### Crystals of four elements: effective hole mass, volume per atom and density

For 11 crystals of four elements, the effective hole mass, volume per atom and density were calculated with r2SCAN. The calculations were run in VASP 6.6.1, and the results are collected in the table.

```
crystal,structure,hole mass (mₑ),volume per atom (Å³),density (g/cm³)
Cs2TiI3Br3,R3m,0.791,40.09,4.3
Al6Sb2As3P,Pm,0.259,24.54,3.7
Sr2CaAsBr3,P4/mmm,0.398,33.39,3.8
SrZrAl2O6,I-42m,1.009,10.14,5.4
LiTiAlPd,F-43m,1.052,14.36,5.4
V4Fe4Bi3As,P-43m,1.056,16.18,9.7
ZnGa4As4S,R3m,0.162,22.20,5.1
AlGaIn2P4,R3m,0.254,22.94,4.1
MgZnCdO3,P2_1/m,0.937,10.77,6.4
Cs2Ta2Se3S3,P3m1,0.938,30.39,5.3
Al4SbAs2P,P-42m,0.263,23.78,3.6
```

Among the listed crystals, the density is highest for V4Fe4Bi3As, at 9.7 g/cm³, and lowest for Al4SbAs2P, at 3.6 g/cm³. When the crystals are compared by density, those with the higher values are mostly found to have a larger effective hole mass too. This does not hold for every pair. ZnGa4As4S has a higher density than Sr2CaAsBr3 (5.1 g/cm³ against 3.8 g/cm³), but a smaller effective hole mass (0.162 mₑ against 0.398 mₑ). Averaged over the 3 crystals that contain phosphorus, the density is 3.8 g/cm³. For the remaining crystals, the average is 5.7 g/cm³.